### Table of computed band gaps for crystals of space group R-3m that contain chlorine

Listed below are 8 crystals of space group R-3m that contain chlorine together with their band gaps. These quantities were computed with HSE06@PBE, and the calculations were run in GPAW 26.7.0. Structural relaxation preceded these calculations and was performed with rev-vdW-DF2. Of the quantities listed, the mean atomic mass alone is taken from the formula and not from the calculations.

```
crystal	band gap (eV)	mean atomic mass (u)
HfCdCl6	5.421	63
HgCl2	3.212	90
CaCl2	6.885	37
Hf2CdGeCl12	4.651	60
CdPtCl6	3.007	65
HfGeCl6	4.150	58
ZnCl2	5.595	45
CdCl2	4.700	61
```

The table shows a tendency for the band gap to decrease as the mean atomic mass increases, such that crystals with a higher mean atomic mass mostly have a smaller band gap. One deviation concerns HfCdCl6 and HfGeCl6. The mean atomic mass is higher for HfCdCl6, at 63 u against 58 u, but the band gap of HfCdCl6, 5.421 eV, is larger than that of HfGeCl6, 4.150 eV. The largest band gap in the table belongs to CaCl2, with 6.885 eV. The smallest band gap is that of CdPtCl6, with 3.007 eV.